I calculated the band gaps of 10 crystals of space group I-4 with HSE06@PBE, using GPAW 26.7.0, and the table lists the results. Before these calculations I relaxed the crystal structures with a different method, PBEsol. Unlike the other columns, the mean atomic mass comes from the formula and not from any calculation.

| crystal | mean atomic mass (u) | band gap (eV) |
|---|---|---|
| NaLi3H8N4 | 6.7 | 4.13 |
| MgAg2SiSe4 | 73.0 | 2.13 |
| MgAl2GeN4 | 25.9 | 4.38 |
| In2CdS4 | 67.2 | 2.41 |
| MgAg2SiS4 | 49.5 | 2.96 |
| LiIn2AgS4 | 59.1 | 2.33 |
| SiGeO4 | 27.5 | 6.71 |
| ZnGa2Te4 | 102.2 | 1.58 |
| ZrHfGe2O8 | 45.2 | 6.09 |
| MgAg2SiTe4 | 97.3 | 1.65 |

Where one crystal has a larger band gap than another, its mean atomic mass is usually lower. The mean atomic mass of SiGeO4 is higher than that of NaLi3H8N4 (27.5 u against 6.7 u), even though SiGeO4 has the larger band gap (6.71 eV against 4.13 eV). The largest band gap in the table belongs to SiGeO4 (6.71 eV), the smallest to ZnGa2Te4 (1.58 eV). In the series MgAg2SiS4 2.96 eV, MgAg2SiSe4 2.13 eV, MgAg2SiTe4 1.65 eV a single element is replaced by the next one down its group each time, and each replacement lowers the band gap.